## Point defects in crystals that contain germanium: distance to the site's neighbours and maximum gap near the Fermi level

Below are the distance to the site's neighbours and maximum gap near the Fermi level of 9 point defects in crystals that contain germanium. They come from PBE calculations in GPAW.

| crystal | crystal structure | defect | mean distance to neighbours (Å) | max. gap near the Fermi level (eV) |
|---|---|---|---|---|
| Si5Ge3 | R3m | Al-doped, cell of 32 atoms | 2.44 | 0.48 |
| Si3Ge | P3m1 | As-doped, −1.5% biaxial strain in the (0001) plane, cell of 36 atoms | 2.43 | 0.24 |
| Si9Ge5 | C2 | 11.1% Mg | 2.61 | 0.21 |
| SiGeO4 | P-42_1m | Al-doped, cell of 24 atoms | 1.90 | 2.61 |
| Si5Ge | P3m1 | Al-doped, cell of 36 atoms | 2.44 | 0.32 |
| GeSe2 | – | 25% Al, sheet | 2.42 | 0.63 |
| SiGeS4 | I-4 | Ga-doped, cell of 30 atoms | 2.31 | 2.26 |
| Si3Ge3N8 | P-6 | Sb-doped, cell of 28 atoms | 2.05 | 1.54 |
| GeSnTeSe | R3m | 14.3% Br | 3.16 | 0.45 |

For distance to the site's neighbours, GeSnTeSe with 14.3% Br stands at the top with 3.16 Å. Al-doped SiGeO4 stands at the bottom with 1.90 Å. Maximum gap near the Fermi level and distance to the site's neighbours mostly run in opposite directions. A larger maximum gap near the Fermi level usually comes with a smaller distance to the site's neighbours. Compare GeSnTeSe with 14.3% Br with As-doped Si3Ge. The maximum gap near the Fermi level of GeSnTeSe with 14.3% Br is larger, at 0.45 eV against 0.24 eV. But its distance to the site's neighbours is larger, at 3.16 Å against 2.43 Å.